Calculated band gaps for crystals of space group Pmmn

The 7 crystals of space group Pmmn in this table are compared by band gaps. The calculations used PBEsol and were run in GPAW 26.7.0. Structural relaxation preceded the calculations and was done with rev-vdW-DF2. The mean atomic mass is obtained from the formula alone and is not an outcome of the calculations. The band gaps given here were calculated with PBEsol and are therefore usually smaller than measured ones.

| crystal | mean atomic mass (u) | band gap (eV) |
|---|---|---|
| AlClO | 26.14 | 5.58 |
| LuSBr | 95.64 | 2.59 |
| GaSBr | 60.56 | 1.37 |
| MoTeSe | 100.84 | 0.75 |
| CrSBr | 54.65 | 0.20 |
| NiSBr | 56.89 | 0.00 |
| CoSBr | 56.97 | 0.00 |

The table shows no clear relation between band gap and mean atomic mass.